Crystals of four elements: minimum optical phonon frequency, density and Debye temperature

Here we look at 10 crystals of four elements. Their minimum optical phonon frequency, density and Debye temperature were calculated in UPET with PET-MAD-S 1.6, and the table below shows the results.

| crystal | min. optical phonon at Γ (cm⁻¹) | density (g/cm³) | elastic Debye temperature (K) |
|---|---|---|---|
| ScAl2GaN4 (Pm) | 158.2 | 4.015 | 687.60 |
| Ta2NbCN2 (P-6m2) | 100.6 | 12.373 | 565.79 |
| MgSnAsP (I2_12_12_1) | 78.2 | 3.905 | 276.42 |
| AlAgTe2O8 (P2/c) | 74.1 | 6.149 | 408.71 |
| AlGaAsN (Pc) | 70.4 | 4.427 | 403.58 |
| Ca2CdSe2F2 (P-4m2) | 59.9 | 4.597 | 309.04 |
| Zr4Te3SeS4 (R3m) | 58.4 | 4.742 | 236.74 |
| Ga5SbAs2P2 (Imm2) | 57.4 | 4.958 | 337.64 |
| GaInBiAs (Pmm2) | 49.8 | 6.455 | 206.55 |
| Zn2HgTe2Se (P3m1) | 26.8 | 6.392 | 192.30 |

As a rule, though not without exceptions, the crystals whose Debye temperature is higher are also those whose minimum optical phonon frequency is higher. You can see an exception in AlGaAsN and MgSnAsP: AlGaAsN has the higher Debye temperature of the two, 403.58 K compared with 276.42 K, and still its minimum optical phonon frequency (70.4 cm⁻¹) is lower than that of MgSnAsP (78.2 cm⁻¹). The Debye temperature is highest for ScAl2GaN4, at 687.60 K, and lowest for Zn2HgTe2Se, at 192.30 K.